Table of formation energy and lattice parameter a for crystals of space group P4/mbm that contain gallium

The calculations used PET-OMat-S as implemented in UPET. They were carried out for 8 crystals of space group P4/mbm that contain gallium. The table gives the resulting formation energy and lattice parameter a.

```
crystal  formation energy (eV/atom)  a (Å)
Ga5Mo2                        -0.09  9.092
V2Ga5                         -0.23  9.006
Zr3Ga2                        -0.55  7.342
Hf3Ga2                        -0.44  7.227
Ga3Ge2                         0.17  7.182
Nb3Ga2                        -0.36  6.946
Ta3Ga2                        -0.26  6.899
Ga2Mo3                         0.07  6.754
```

The lattice parameter a ranges from 6.754 Å for Ga2Mo3 to 9.092 Å for Ga5Mo2. The lattice parameter a and the formation energy show no clear relation in this table. Hf3Ga2 and Ga3Ge2 are close in lattice parameter a, with 7.227 Å and 7.182 Å. They are far apart in formation energy, with -0.44 eV/atom and 0.17 eV/atom.